The volume per atom, density and formation energy of 15 crystals that contain copper are given in the table below. None of these values is measured: each was calculated with PET-OMat-S in UPET.

| crystal | volume per atom (Å³) | density (g/cm³) | formation energy (eV/atom) |
|---|---|---|---|
| Rb4CuSbBr3 (P-6m2) | 47.63 | 2.971 | −1.1099 |
| MgCd2CuS4 (P3m1) | 23.23 | 3.939 | −0.6587 |
| Cu2BrCl (P3m1) | 21.42 | 4.699 | −0.4289 |
| Al8CoCuPt2 (Cmmm) | 16.74 | 6.023 | −0.4232 |
| Al2CoCu (Heusler) | 12.40 | 5.908 | −0.3687 |
| Al3CuAg3Pt (P4mm) | 15.80 | 8.712 | −0.1918 |
| Fe2Ni2CuPt3 (Pmmm) | 13.24 | 13.764 | −0.1524 |
| FeCuSe2 (P3m1) | 21.36 | 5.390 | −0.1042 |
| CuAuPd (P2/m) | 15.18 | 13.379 | −0.0790 |
| ZnCu6 (C2/m) | 12.11 | 8.747 | −0.0312 |
| Cu2AgSn (Pmm2) | 16.25 | 9.034 | 0.0513 |
| Cu4SeC4S3N4 (R3m) | 18.14 | 3.051 | 0.1168 |
| CoCu2 (C2/m) | 11.49 | 8.962 | 0.1209 |
| Co2NiCu4Ir (P4/mmm) | 11.80 | 10.954 | 0.2185 |
| CuW (R-3m) | 14.41 | 14.252 | 0.4103 |

In most cases a higher density goes with a smaller volume per atom. Cu2AgSn and Al2CoCu are a case where the tendency fails, since Cu2AgSn has the higher density (9.034 g/cm³ compared with 5.908 g/cm³) but a volume per atom that is larger (16.25 Å³ compared with 12.40 Å³).

The higher density of Cu2AgSn compared with Al2CoCu, despite its larger volume per atom, is explained by its heavier atoms: the mean atomic mass is 88.4 u for Cu2AgSn and 44.1 u for Al2CoCu. Since density is mean atomic mass over volume per atom, the heavier atoms more than make up for the extra space. Another case that does not fit is CuW against CoCu2. Although CuW has the higher density, at 14.252 g/cm³ rather than 8.962 g/cm³, its volume per atom of 14.41 Å³ is larger than the 11.49 Å³ calculated for CoCu2. CuW takes up more volume per atom than CoCu2, yet it is the denser crystal. This is because density equals the mean atomic mass divided by the volume per atom, and the atoms of CuW are heavier on average (123.7 u against 62.0 u). The volume per atom ranges from 11.49 Å³ for CoCu2 up to 47.63 Å³ for Rb4CuSbBr3.